## Bulk modulus, elastic constant C11, formation energy and elastic constant C44 for a set of crystals that contain chlorine

The table below lists the bulk modulus, elastic constant C11, formation energy and elastic constant C44 of 11 crystals that contain chlorine, all calculated with PET-MAD-S 1.6 in UPET 0.3.1. Whether each of these crystals can be made is a question these calculations do not answer, and some of them exist only on paper.

| crystal | structure | bulk modulus (GPa) | C11 (GPa) | formation energy (eV/atom) | C44 (GPa) |
|---|---|---|---|---|---|
| Cs5ICl4 | P4/mmm | 11 | 21 | -2.09 | 5 |
| Cs4ZnCl6 | Im-3m | 13 | 23 | -2.00 | 12 |
| CsKClF | P4/mmm | 19 | 26 | -2.42 | 6 |
| K6CdCl8 | Fm-3m | 18 | 39 | -2.10 | 7 |
| Na3ICl2 | P-3m1 | 24 | 41 | -1.91 | 17 |
| NaAgBrCl | R3m | 34 | 49 | -1.30 | 13 |
| Cs2SnPbCl6 | Fm-3m | 24 | 51 | -1.72 | 5 |
| Rb2LiBiCl6 | P4/mmm | 22 | 62 | -1.76 | 8 |
| Cu4BrCl3 | P3m1 | 58 | 71 | -0.52 | 8 |
| Ca2SnPCl3 | P4/mmm | 43 | 90 | -1.76 | 11 |
| Zn2SnPCl3 | P4/mmm | 54 | 125 | -0.68 | 21 |

- The formation energy and the bulk modulus go roughly hand in hand: a higher formation energy usually comes with a higher bulk modulus.
- Cs5ICl4 and CsKClF go against this trend. Cs5ICl4 has the higher formation energy of the two (-2.09 eV/atom against -2.42 eV/atom), yet its bulk modulus, 11 GPa, is lower than that of CsKClF, 19 GPa.
- Averaged over the 4 crystals that contain caesium, the formation energy is -2.06 eV/atom. For the remaining crystals the mean is -1.43 eV/atom.